# Exercise: volume per atom, density and band gap across crystals that contain selenium

Consider 8 crystals that contain selenium. For each of them, volume per atom, density and band gap were calculated with PW91, using GPAW 26.7.0, and the results are collected in the table.

| crystal | volume per atom (Å³) | density (g/cm³) | band gap (eV) |
|---|---|---|---|
| MgSe (rock salt) | 20.8 | 4.113 | 1.80 |
| Zn2SeS (P-4m2) | 21.7 | 4.623 | 1.47 |
| Mg2SeS (P-4m2) | 24.9 | 2.665 | 2.76 |
| MgSe (wurtzite) | 26.8 | 3.199 | 2.57 |
| Hg2SeS (P-4m2) | 28.8 | 7.371 | 0.00 |
| Cd2SeS (P-4m2) | 27.6 | 5.050 | 0.68 |
| ZnSe (NiAs type) | 19.4 | 6.178 | 0.00 |
| SrSe (rock salt) | 31.2 | 4.438 | 2.28 |

At the top of the range stands Hg2SeS, with a density of 7.371 g/cm³. At the bottom stands Mg2SeS, with 2.665 g/cm³. If the rows are compared pairwise, the one with the higher density usually has the smaller band gap. SrSe runs against this trend. Its density is higher than that of MgSe (rock salt) (4.438 g/cm³ against 4.113 g/cm³), yet its band gap is larger (2.28 eV against 1.80 eV). If only the 3 crystals that contain magnesium are taken, the mean density is 3.326 g/cm³. Without them it is 5.532 g/cm³. Going down a group for a single element gives the series Zn2SeS 4.623 g/cm³, Cd2SeS 5.050 g/cm³, Hg2SeS 7.371 g/cm³, along which the density increases at every step.

Measured band gaps are usually larger than those calculated with PW91. Keep in mind that PW91 usually overestimates volumes slightly, so the densities come out slightly too low.